The mean nearest-neighbour distance, c-axis lattice thermal conductivity at 300 K and density below are computed values. We got them with PET-MAD-S 1.6 in UPET 0.3.1, for 20 crystals of space group P-3m1. The mean atomic mass is just the formula, worked out. No calculation needed.

```
crystal	mean atomic mass (u)	mean nearest-neighbour distance (Å)	c-axis lattice thermal conductivity at 300 K (W/(m K))	density (g/cm³)
Sc2AlN3	26.5	2.1541	24	4.3
AlGaAg2O4	47.1	1.9937	23	6.8
CaBe2P2	24.0	2.3494	18	2.5
CaBe2As2	41.6	2.4416	16	3.9
Al2GaN3	27.6	2.0367	15	5.3
AlGa2N3	34.7	2.0667	12	6.4
Al2InN3	35.1	2.0957	10	6.0
CaZn2N2	39.8	2.1686	9	5.4
YAl2N3	30.8	2.1414	9	5.0
SrMg2N2	32.8	2.2800	8	3.8
Li2SnN2	32.1	2.0948	8	5.4
MgZn2O3	33.8	2.1162	7	5.9
SrMg2Sb2	76.0	2.9769	6	4.2
MgCd2O3	49.5	2.2459	6	7.0
CaZn2P2	46.6	2.5267	5	4.1
CaMg2Sb2	66.4	2.9314	5	3.9
CaZn2As2	64.1	2.6128	3	5.1
CaCd2P2	65.4	2.6938	3	4.8
BaCa2Sb2	92.2	3.2441	3	3.9
BaCd2As2	102.4	2.8650	2	6.1
```

Which crystal has the highest c-axis lattice thermal conductivity at 300 K? That's Sc2AlN3, at 24 W/(m K). The lowest belongs to BaCd2As2, at 2 W/(m K). The mean atomic mass and the c-axis lattice thermal conductivity at 300 K mostly pull in opposite directions. The crystals with the higher mean atomic mass tend to have the lower c-axis lattice thermal conductivity at 300 K.

The trend isn't perfect. Compare AlGaAg2O4 with Li2SnN2. Mean atomic mass: 47.1 u and 32.1 u. C-axis lattice thermal conductivity at 300 K: 23 W/(m K) and 8 W/(m K). So AlGaAg2O4 has the higher mean atomic mass, but its c-axis lattice thermal conductivity at 300 K is higher. Here's another one. CaBe2As2 has the higher mean atomic mass, 41.6 u against 32.8 u for SrMg2N2. But its c-axis lattice thermal conductivity at 300 K is higher: 16 W/(m K) against 8 W/(m K). Mean c-axis lattice thermal conductivity at 300 K: 16 W/(m K) for the 6 crystals that contain aluminium, 7 W/(m K) for the others. AlGaAg2O4 and CaZn2P2 have nearly equal mean atomic masses, 47.1 u and 46.6 u. Their c-axis lattice thermal conductivities at 300 K differ clearly, 23 W/(m K) and 5 W/(m K). In the series CaZn2N2 9 W/(m K), CaZn2P2 5 W/(m K), CaZn2As2 3 W/(m K), only one element changes, going down the group. And the c-axis lattice thermal conductivity at 300 K drops every step of the way.